**Mean nearest-neighbour distance and effective hole mass of sheets that contain bromine**

We start from a table of 11 sheets that contain bromine. The columns give the mean nearest-neighbour distance and effective hole mass, which were obtained from PBE+D3(BJ) calculations run in VASP.

| crystal | form | mean nearest-neighbour distance (Å) | hole mass (mₑ) |
|---|---|---|---|
| CuTeBr | single layer | 2.507 | 3.894 |
| SrIBr | single layer | 3.142 | 0.886 |
| ZrHf2TiBr4N4 | single layer | 2.273 | 0.371 |
| MgZnBr4 | single layer | 2.644 | 0.819 |
| SnIBr | single layer | 3.070 | 1.166 |
| AgSbBr4 | 2 layers | 2.808 | 1.353 |
| BaIBr | single layer | 3.303 | 1.411 |
| ScNbBr2N2 | single layer | 2.260 | 0.282 |
| ZrBrN | 2 layers | 2.346 | 0.496 |
| WPBr | single layer | 2.513 | 0.643 |
| GaAgBr4 | 2 layers | 2.589 | 0.952 |

As a rule, effective hole mass and mean nearest-neighbour distance move together in this table. A larger effective hole mass tends to come with a larger mean nearest-neighbour distance, though not in every case. An exception appears with CuTeBr and SrIBr. Although CuTeBr has the larger effective hole mass (3.894 mₑ against 0.886 mₑ), its mean nearest-neighbour distance of 2.507 Å is smaller than the 3.142 Å of SrIBr.